### Table of lattice parameter a, elastic constant C12 and elastic constant C11 for crystals of space group R3 that contain oxygen

For 9 crystals of space group R3 that contain oxygen, the table gives the lattice parameter a, elastic constant C12 and elastic constant C11 as calculated with PET-OMat-S in UPET.

| crystal | a (Å) | C12 (GPa) | C11 (GPa) |
|---|---|---|---|
| SrFeReAsO6 | 5.759 | 91.88 | 112 |
| ScFeBi2O6 | 5.701 | 104.95 | 206 |
| Ti2MnPbO6 | 5.465 | 97.65 | 238 |
| ScMn2BiO6 | 5.425 | 116.80 | 234 |
| BaTiFe2O6 | 5.422 | 100.03 | 255 |
| TiRu2BiO6 | 5.240 | 173.47 | 212 |
| VMn2AlO6 | 5.163 | 143.91 | 305 |
| V3CrO6 | 5.135 | 153.27 | 303 |
| ScAl2RuO6 | 5.091 | 175.80 | 335 |

As a tendency, the lattice parameter a is smaller in those crystals whose elastic constant C12 is higher. The tendency does not hold for ScFeBi2O6 and Ti2MnPbO6. Although ScFeBi2O6 has a higher elastic constant C12 (104.95 GPa, compared with 97.65 GPa), its lattice parameter a is larger: 5.701 Å against 5.465 Å.

The lattice parameter a ranges from 5.091 Å for ScAl2RuO6 to 5.759 Å for SrFeReAsO6. Among the crystals, 3 contain iron. Their lattice parameters a average 5.627 Å, those of the others 5.253 Å.